Density of states near the Fermi level and formation energy of 9 crystals that contain titanium, from PBE calculations in SIESTA 5.4.2. Mean atomic mass: from the formula, not from the calculations.

```
crystal     structure  DOS within 0.2 eV of the Fermi level (states/eV per atom)  formation energy (eV/atom)  mean atomic mass (u)
HfTiNbN3         P3m1                                                       0.39                       -1.68                    60
ScTi6Nb         P-6m2                                                       1.14                        0.06                    53
HfTiNbRuN4       P2/m                                                       0.79                       -1.15                    60
Hf2TiC3         P-3m1                                                       0.15                       -0.96                    73
TiAl6W         P4/mmm                                                       0.35                       -0.28                    49
HfTiSi4          F222                                                       0.34                       -0.52                    56
TiO         rock salt                                                       0.64                       -2.36                    32
Ti3Al4Mo3        Amm2                                                       0.44                       -0.24                    54
SrTiRu2Si2       P4mm                                                       0.67                       -0.51                    66
```

Formation energy shows no clear dependence on density of states near the Fermi level among these crystals. Formation energy is highest for ScTi6Nb (0.06 eV/atom) and lowest for TiO (-2.36 eV/atom).